### A table of volume per atom, density and band gap for crystals that contain indium

For 16 crystals that contain indium, the following table gives the volume per atom, density and band gap as calculated with r2SCAN in VASP 6.6.1. The mean atomic mass is included for reference and follows from the formula alone.

| crystal | volume per atom (Å³) | density (g/cm³) | mean atomic mass (u) | band gap (eV) |
|---|---|---|---|---|
| InBi2 (P6/mmm) | 31.34 | 9.4 | 177.59 | 0.0 |
| In7Au4Bi (Amm2) | 24.50 | 10.2 | 150.05 | 0.0 |
| GaInHgTe4 (I-4) | 34.13 | 6.2 | 127.93 | 0.8 |
| Hf2InC (P6_3/mmc) | 17.52 | 11.5 | 120.95 | 0.0 |
| Lu2InNi2 (P4/mbm) | 18.61 | 10.4 | 116.43 | 0.0 |
| Sr3CaIn2Pd4 (P1) | 25.13 | 6.3 | 95.83 | 0.0 |
| Nb15In (Pm-3m) | 18.20 | 8.6 | 94.28 | 0.0 |
| In4Cu5Sn (Cm) | 17.99 | 8.3 | 89.57 | 0.0 |
| In8As5P3 (Amm2) | 27.42 | 5.2 | 86.63 | 0.4 |
| ScZrInC (P-6m2) | 18.48 | 5.9 | 65.75 | 0.0 |
| AlGaIn2N4 (Ama2) | 13.12 | 6.0 | 47.80 | 1.2 |
| AlIn3O6 (R3) | 11.57 | 6.7 | 46.74 | 2.4 |
| ScAlGaInN4 (Pm) | 12.80 | 5.1 | 39.06 | 2.4 |
| InHO2 (Pmn2_1) | 10.05 | 6.1 | 36.96 | 2.5 |
| Al2GaInN4 (R3m) | 11.91 | 5.1 | 36.82 | 1.4 |
| Al3InN4 (I4/mmm) | 9.51 | 5.5 | 31.47 | 3.0 |

Of all the crystals in the table, GaInHgTe4 has the largest volume per atom at 34.13 Å³, while Al3InN4 has the smallest volume per atom at 9.51 Å³. A higher mean atomic mass mostly goes with a larger volume per atom here, although the trend is not strict. Not all crystals follow this pattern. The mean atomic mass is higher for Hf2InC (120.95 u) than for In8As5P3 (86.63 u), whereas the volume per atom of Hf2InC (17.52 Å³) is smaller than that of In8As5P3 (27.42 Å³). If we split the table, the 5 crystals that contain aluminium come to a mean volume per atom of 11.78 Å³, against 22.12 Å³ for all others.